**Band gap, electron affinity and ionisation energy in films that contain oxygen**

The table below lists the band gap, electron affinity and ionisation energy of 15 films that contain oxygen. I calculated all values with PBE+D3 in CP2K. The geometries were relaxed beforehand, using PBE.

```
crystal           crystal structure                    film  band gap (eV)  electron affinity (eV)  ionisation energy (eV)
SnO2(100)                      I4/m                  16.2 Å            0.6                    6.89                    7.47
Ag2O3(010)                     Fdd2                   6.5 Å            0.1                    6.81                    6.96
SnCO4(100)                      I-4                   4.8 Å            1.8                    5.96                    7.81
ZnGeO3(11-20)                   R3c                   5.1 Å            1.4                    5.41                    6.78
InHO2(100)                   Pmn2_1                  10.0 Å            1.5                    4.98                    6.49
Ga2O3(10-11)                   R-3c                   4.2 Å            2.2                    4.82                    7.03
SiO2(0001)                   P3_121                   9.2 Å            3.7                    4.74                    8.48
Si5Se2O8(001)                     –  9 Å, Se at the surface            2.4                    4.06                    6.43
Zn6Cd2S7O(11-20)                  –   8 Å, O at the surface            1.9                    4.03                    5.97
Na2BiSbO4(100)                   C2                   8.8 Å            1.8                    3.75                    5.53
SiCO4(010)                       Cc                   7.8 Å            5.6                    2.95                    8.54
AlPO4(001)                     P2_1                   4.5 Å            5.5                    2.72                    8.24
KClO4(001)                     Pnma                  11.2 Å            5.4                    1.92                    7.32
La2SO2(11-20)                 P-3m1                   8.1 Å            2.5                    1.61                    4.09
Li2O(111)              antifluorite                  16.0 Å            3.3                    0.78                    4.12
```

The electron affinity and the band gap largely move against each other: the larger the one, the smaller the other, as a rule. SiCO4(010) and Li2O(111) break the pattern. With 2.95 eV, SiCO4(010) has the larger electron affinity (against 0.78 eV for Li2O(111)), while its band gap of 5.6 eV is larger than the 3.3 eV of Li2O(111).

SiO2(0001) and Na2BiSbO4(100) also go against the trend. With 4.74 eV, the electron affinity of SiO2(0001) is larger than the 3.75 eV of Na2BiSbO4(100), but its band gap is larger, at 3.7 eV compared with 1.8 eV. The largest electron affinity in the table belongs to SnO2(100), at 6.89 eV, and the smallest to Li2O(111), at 0.78 eV.